## Table of volume per atom and minimum direct gap for crystals that contain oxygen

Listed are 12 crystals that contain oxygen with their volume per atom and minimum direct gap, as calculated by LDA in CP2K 2026.2.

```
crystal            volume per atom (Å³)  minimum direct gap (eV)
ZrSi3O8 (P3m1)                     19.5                    4.607
LaAgO2 (P6_3/mmc)                  18.7                    2.941
Ti2N2O (Cmc2_1)                    15.8                    2.155
ZnSn2O3 (C2/m)                     15.6                    1.704
Sc2O3 (C2/m)                       11.5                    3.878
GaInO3 (P6_3/mmc)                  11.4                    1.805
ZrZnO3 (R3c)                       11.3                    3.794
HgAs2O6 (P-31m)                    11.3                    1.472
ScGa2InO6 (R3)                     10.7                    2.924
ZrGe3O8 (C2/m)                      9.9                    2.128
ScVSi2O8 (I-4m2)                    9.6                    1.175
B2O3 (P3_121)                       8.6                    6.622
```

No consistent tendency linking the minimum direct gap to the volume per atom is observed in the table. The minimum direct gap is largest for B2O3, with 6.622 eV, and smallest for ScVSi2O8, with 1.175 eV. Volumes calculated with LDA are usually slightly smaller than measured ones. The densities are therefore slightly too high.